**Calculated mean nearest-neighbour distance, density and maximum zone-centre phonon frequency without LO shift of crystals of space group Pmm2**

Calculated values of mean nearest-neighbour distance, density and maximum zone-centre phonon frequency without LO shift for 16 crystals of space group Pmm2 follow. Method: PET-OMat-S. Program: UPET. The mean atomic mass requires no calculation beyond the formula.

```
crystal      mean nearest-neighbour distance (Å)  mean atomic mass (u)  density (g/cm³)  max. phonon at Γ, no LO shift (cm⁻¹)
Al3Ga3As2N4                                2.046                    41              4.7                                   604
Nb3MoN4                                    2.212                    54              8.2                                   632
Al6AsP5                                    2.391                    33              2.5                                   452
Ti2NbNiSi8                                 2.487                    39              4.6                                   440
ZrTiMo2Si4                                 2.558                    55              5.9                                   391
Cu5AgPtRu                                  2.572                    90             11.2                                   236
ZrHfMo2Si4                                 2.581                    72              7.3                                   379
Fe4Ni2PdPt                                 2.593                    80             10.6                                   256
Zr2TiVSi4                                  2.599                    49              5.1                                   380
TiNbAl2Ru4                                 2.608                    75              8.4                                   354
ZrTiNb2Si4                                 2.615                    55              5.6                                   386
ZrHf2TiSi4                                 2.675                    76              7.3                                   359
CdSnSeS                                    2.683                    86              4.4                                   208
CuIrWMo                                    2.709                   134             15.3                                   235
Zn3Ag3Ge2                                  2.796                    83              8.0                                   166
YHf2V                                      3.014                   124              9.2                                   160
```

Where the mean nearest-neighbour distance is larger, the maximum zone-centre phonon frequency without LO shift is usually lower. ZrTiNb2Si4 runs against this: its mean nearest-neighbour distance is larger than that of Cu5AgPtRu (2.615 Å against 2.572 Å), yet its maximum zone-centre phonon frequency without LO shift is higher (386 cm⁻¹ against 236 cm⁻¹). The largest mean nearest-neighbour distance belongs to YHf2V, at 3.014 Å. The smallest mean nearest-neighbour distance belongs to Al3Ga3As2N4, at 2.046 Å.